This table collects 14 crystals of two elements. Their density, formation energy and mean nearest-neighbour distance were calculated with Quantum ESPRESSO at the PBEsol level. Mean atomic masses are taken from the formulas and are not part of the calculated output.

```
crystal     structure  density (g/cm³)  formation energy (eV/atom)  mean nearest-neighbour distance (Å)  mean atomic mass (u)
TiO           WC type              5.6                      −2.637                               2.1329                    32
Si9Pb            Imm2              3.6                       0.122                               2.3733                    46
YP2            P6/mmm              4.6                      −0.830                               2.5864                    50
Fe2Co            Fmmm              8.6                      −0.004                               2.4158                    57
Cu2Ge          P4/nmm              8.3                       0.022                               2.4468                    67
Cu2Ge    antifluorite              7.6                       0.134                               2.4181                    67
Co3Ru            R-3m             10.2                       0.161                               2.4626                    69
ZrRu        CsCl type              9.5                      −0.639                               2.7978                    96
AlIr            P2_13             13.1                      −0.767                               2.4908                   110
TlCl             Cmcm              6.9                      −0.975                               2.9436                   120
NaBi2     cubic Laves              7.3                      −0.138                               3.4773                   147
InBi             R-3m              9.4                       0.053                               3.4083                   162
BiSb      zinc blende              6.3                       0.318                               3.0451                   165
TaW7             P2/m             19.2                      −0.047                               2.7257                   183
```

As a rule of thumb for this set, the larger the mean nearest-neighbour distance, the higher the mean atomic mass, with some exceptions. An example that goes the other way: the mean nearest-neighbour distance of NaBi2 (3.4773 Å) is larger than that of TaW7 (2.7257 Å), and still NaBi2 has a lower mean atomic mass, 147 u compared with 183 u. A further case is YP2 compared with Cu2Ge (P4/nmm). Here YP2 has the larger mean nearest-neighbour distance, 2.5864 Å against 2.4468 Å, and still its mean atomic mass (50 u) is lower than that of Cu2Ge (P4/nmm) (67 u). Among the crystals in the table, NaBi2 has the largest mean nearest-neighbour distance at 3.4773 Å, and TiO has the smallest at 2.1329 Å.